Calculations with PET-OMat-S in UPET give the elastic constant C44 and Debye temperature of the 14 crystals that contain nitrogen listed in the table below. The mean atomic mass needs no calculation of this kind, since the formula determines it.

| crystal | C44 (GPa) | elastic Debye temperature (K) | mean atomic mass (u) |
|---|---|---|---|
| Si5PbN8 (I-4) | 139.70 | 706.66 | 32.83 |
| ZnBeGe2N4 (I-4) | 154.37 | 690.12 | 34.46 |
| YSc3N (Pm-3m) | 37.43 | 301.12 | 47.56 |
| HfTi3Nb2N6 (P4/mmm) | 92.77 | 621.64 | 49.33 |
| AlGa2As2N (I-4m2) | 55.00 | 384.90 | 55.05 |
| YInN2 (P-3m1) | 84.40 | 504.25 | 57.94 |
| AlWCN (P3m1) | 30.58 | 392.11 | 59.21 |
| HfTiN2 (P-3m1) | 101.89 | 537.36 | 63.59 |
| HfCrN2 (P-3m1) | 116.68 | 525.86 | 64.62 |
| VWN2 (P-3m1) | 284.33 | 700.39 | 65.70 |
| In6AsN5 (P31m) | 37.70 | 336.24 | 69.49 |
| Hf3V2CN4 (R-3m) | 143.31 | 530.72 | 70.54 |
| TiWN (P3m1) | 92.25 | 456.59 | 81.90 |
| Pt3N (P6_322) | 40.34 | 157.10 | 149.81 |

A higher elastic constant C44 mostly goes together with a higher Debye temperature in this table, although some crystals depart from this. Compare Pt3N with AlWCN. The elastic constant C44 is 40.34 GPa for Pt3N and 30.58 GPa for AlWCN, so that of Pt3N is higher. Even so, the Debye temperature of Pt3N, 157.10 K, is lower than that of AlWCN, 392.11 K. ZnBeGe2N4 and Si5PbN8 also do not follow the tendency. With 154.37 GPa, the elastic constant C44 of ZnBeGe2N4 is higher than the 139.70 GPa of Si5PbN8, while the Debye temperature of ZnBeGe2N4, 690.12 K, is lower than that of Si5PbN8, 706.66 K. The elastic constant C44 spans a range from 30.58 GPa for AlWCN up to 284.33 GPa for VWN2.